**Crystals of three elements, computed minimum direct gap and effective electron mass**

The table holds calculated minimum direct gap and effective electron mass of 8 crystals of three elements. Method: WC. Program: GPAW 26.7.0. These calculations start from structures relaxed with another method, r2SCAN. The mean atomic mass follows directly from the formula. It was not calculated.

```
crystal   structure  minimum direct gap (eV)  mean atomic mass (u)  electron mass (mₑ)
CsAu3Te2      P-3m1                      2.3                   163                0.30
ZnPbS2          R3m                      1.5                    84                0.29
Sr2ZnAs2     I4/mmm                      0.6                    78                0.17
Ta3VO10        Amm2                      2.0                    54                1.33
Cs3NbO8       I-42m                      3.0                    52                1.78
MgHfO3         P4mm                      2.4                    50                0.40
AlPS4           I-4                      2.6                    31                0.91
Si5SnC6          R3                      2.5                    28                0.38
```

Cs3NbO8 has the largest effective electron mass in the table, 1.78 mₑ. The smallest effective electron mass belongs to Sr2ZnAs2, with 0.17 mₑ. Where the effective electron mass is larger, the minimum direct gap is mostly larger too. Ta3VO10 does not follow this. Its effective electron mass is larger than that of Si5SnC6, 1.33 mₑ against 0.38 mₑ. Yet its minimum direct gap is smaller: 2.0 eV against 2.5 eV. The crystals that contain oxygen number 3. Their effective electron mass is 1.17 mₑ on average, against 0.41 mₑ for the others.